### Computed mean nearest-neighbour distance and Young's modulus of crystals of three elements

We calculated the mean nearest-neighbour distance and Young's modulus of 8 crystals of three elements with PET-MAD-S 1.6. The calculations were run in UPET, and the results are collected in the table below.

```
crystal,structure,mean nearest-neighbour distance (Å),Young's modulus (GPa)
LaY2Cd3,P-3m1,3.23,59.9
Al3GaSb4,P-43m,2.67,67.4
Al6Cu2Ru,Cmmm,2.51,99.5
Sc3InN4,Pmmm,2.25,334.9
Nb3CN2,P-3m1,2.20,230.2
TaNbC2,P321,2.14,366.7
VMoN2,Pnnm,2.11,476.6
Ge2SnN4,P2_1/m,1.86,157.4
```

Broadly, the Young's modulus moves against the mean nearest-neighbour distance: a larger mean nearest-neighbour distance mostly goes with a lower Young's modulus. Sc3InN4 and Ge2SnN4 show an exception. The mean nearest-neighbour distance is larger for Sc3InN4 (2.25 Å, against 1.86 Å for Ge2SnN4), yet the Young's modulus of Sc3InN4 is higher: 334.9 GPa against 157.4 GPa. The Young's modulus ranges from 59.9 GPa for LaY2Cd3 to 476.6 GPa for VMoN2. A mean Young's modulus of 299.8 GPa is found for the 4 crystals that contain nitrogen, against 148.4 GPa for all other crystals in the table.